For 11 crystals that contain titanium, the elastic constant C13, bulk modulus and minimum optical phonon frequency were calculated with SevenNet-l3i5, using SevenNet, and are given below. Unlike the other columns, the mean atomic mass followed directly from the chemical formula.

| crystal | structure | C13 (GPa) | mean atomic mass (u) | bulk modulus (GPa) | min. optical phonon at Γ (cm⁻¹) |
|---|---|---|---|---|---|
| Ca2TiVO6 | P4/mmm | 119.87 | 27.50 | 172 | -108 |
| TiTa2V5C4 | P3m1 | 145.38 | 59.38 | 200 | 42 |
| Ti2Ta5SiC6 | R3m | 173.67 | 78.62 | 242 | 50 |
| Ti3AlN2 | P6_3/mmc | 112.88 | 33.10 | 194 | 61 |
| Ti4AlW2Sn | R-3m | 131.74 | 88.11 | 152 | 66 |
| Ti2Nb3VN6 | P3m1 | 232.56 | 42.45 | 266 | 72 |
| Ba2TiTaO6 | P4/mmm | 87.94 | 59.95 | 153 | 89 |
| Ti6GaSn | P-6m2 | 105.94 | 59.45 | 120 | 101 |
| TiWCN | R3m | 260.39 | 64.43 | 329 | 106 |
| Ti4VCN4 | R3m | 208.79 | 31.04 | 279 | 111 |
| Ti2NbN3 | P-3m1 | 223.03 | 38.44 | 283 | 129 |

Crystals with a higher bulk modulus mostly had a higher elastic constant C13 as well. Ti3AlN2 and Ti4AlW2Sn went against this. With a bulk modulus of 194 GPa, Ti3AlN2 exceeded Ti4AlW2Sn, at 152 GPa, yet the elastic constant C13 of Ti3AlN2 was 112.88 GPa and thus lower than the 131.74 GPa of Ti4AlW2Sn. No crystal in the table had an elastic constant C13 above that of TiWCN, which was 260.39 GPa, or below that of Ba2TiTaO6, which was 87.94 GPa.

Negative entries in the phonon table denoted imaginary frequencies. Their presence indicated that the structure was not stable in the form computed.